Calculated values of electronic permittivity and band gap for crystals that contain oxygen

For 10 crystals that contain oxygen, the electronic permittivity and band gap were calculated with N12 using VASP. The results are tabulated below. Structure relaxation had been done earlier with r2SCAN. The mean atomic mass in the table was not a calculated result but followed from the formula.

```
crystal,structure,electronic relative permittivity,band gap (eV),mean atomic mass (u)
Ta2O5,C2/c,5.530,3.2,63.1
TaInO4,P2/c,4.720,3.7,60.0
La2YCu3O6,C2/m,4.604,2.9,54.4
TaNbIn2O8,P2,4.909,3.4,52.6
Lu2ScAlO6,C2/m,4.305,4.0,51.8
LaY2Cu3O6,C2/m,4.599,2.9,50.3
NbInO4,P2/c,5.099,3.2,45.3
ZnGeO3,R3c,4.433,2.1,37.2
MgAs2O6,C2/m,3.266,2.7,30.0
MgV2O6,C2/m,4.121,2.5,24.7
```

The mean atomic mass mostly rose with the electronic permittivity across the table. NbInO4 and La2YCu3O6 went against this tendency. NbInO4 had the higher electronic permittivity (5.099 against 4.604), yet its mean atomic mass (45.3 u) was lower than that of La2YCu3O6 (54.4 u). Of all entries, Ta2O5 gave the highest electronic permittivity (5.530) and MgAs2O6 the lowest (3.266). Not all of these crystals are necessarily obtainable in practice, and some are purely hypothetical. Calculations of this kind did not settle that question.